Table of maximum zone-centre phonon frequency without LO shift, bulk modulus and longitudinal speed of sound for crystals of two elements

The table below lists the maximum zone-centre phonon frequency without LO shift, bulk modulus and longitudinal speed of sound of 8 crystals of two elements, which I calculated with SevenNet-l3i5 in SevenNet 0.13.0.

| crystal | structure | max. phonon at Γ, no LO shift (cm⁻¹) | bulk modulus (GPa) | longitudinal speed of sound (km/s) |
|---|---|---|---|---|
| ZrHf | R-3m | 89.31 | 101.82 | 3.69 |
| Ni3Au | R-3m | 296.03 | 170.91 | 4.55 |
| Co2Ir | Immm | 270.82 | 224.77 | 5.18 |
| TaNb | CsCl type | 165.60 | 184.84 | 4.00 |
| CuIr | C2/m | 283.50 | 194.98 | 4.01 |
| NbMo3 | P2/m | 230.61 | 248.25 | 5.66 |
| Co5Rh | C2/m | 288.61 | 207.39 | 5.74 |
| CoCu7 | P-6m2 | 272.56 | 185.03 | 5.35 |

In this set, the bulk modulus is highest for NbMo3 and lowest for ZrHf. Crystals with a higher longitudinal speed of sound tend to have a higher bulk modulus as well, although the trend is not without exceptions. For Ni3Au and TaNb, the trend is reversed: Ni3Au has the higher longitudinal speed of sound of the two (4.55 km/s and 4.00 km/s), but the bulk modulus of Ni3Au (170.91 GPa) is lower than that of TaNb (184.84 GPa).